### Point defects in crystals that contain sulfur: outward shift of the neighbours and gap between filled and empty levels

The table lists 6 point defects in crystals that contain sulfur. For each, it gives the outward shift of the neighbours and gap between filled and empty levels. All values were calculated with PBE in the unnamed code.

| crystal | crystal structure | defect | mean outward shift of neighbours (Å) | gap between filled and empty levels (eV) |
|---|---|---|---|---|
| Ge2Se3S | C2 | Se vacancy (site 2 of 2), cell of 47 atoms | -0.37 | 1.16 |
| MgCd2Te2S | I-4m2 | Cd vacancy, cell of 29 atoms | -0.33 | 0.91 |
| W2MoSeS5 | – | S vacancy (site 3 of 5), sheet, cell of 26 atoms | -0.01 | 0.88 |
| ZnHg2SeS2 | P3m1 | Se vacancy, cell of 23 atoms | -0.34 | 0.48 |
| Rb2MnS2 | Ibam | Mn vacancy, cell of 29 atoms | 0.35 | 0.00 |
| AlGaCu2S4 | I-4 | Cu-on-Al antisite, cell of 32 atoms | 0.00 | 0.00 |

The top value of the outward shift of the neighbours belongs to the Mn vacancy in Rb2MnS2: 0.35 Å. The bottom value belongs to the Se vacancy in Ge2Se3S: -0.37 Å. The gap between filled and empty levels and the outward shift of the neighbours tend to move in opposite directions. A larger gap between filled and empty levels usually comes with a smaller outward shift of the neighbours.

An exception is the Cd vacancy in MgCd2Te2S compared with the Se vacancy in ZnHg2SeS2. Its gap between filled and empty levels is larger: 0.91 eV versus 0.48 eV. Its outward shift of the neighbours is larger: -0.33 Å versus -0.34 Å. Split the table into two groups. The 3 crystals that contain selenium have a mean outward shift of the neighbours of -0.24 Å. The rest average 0.01 Å.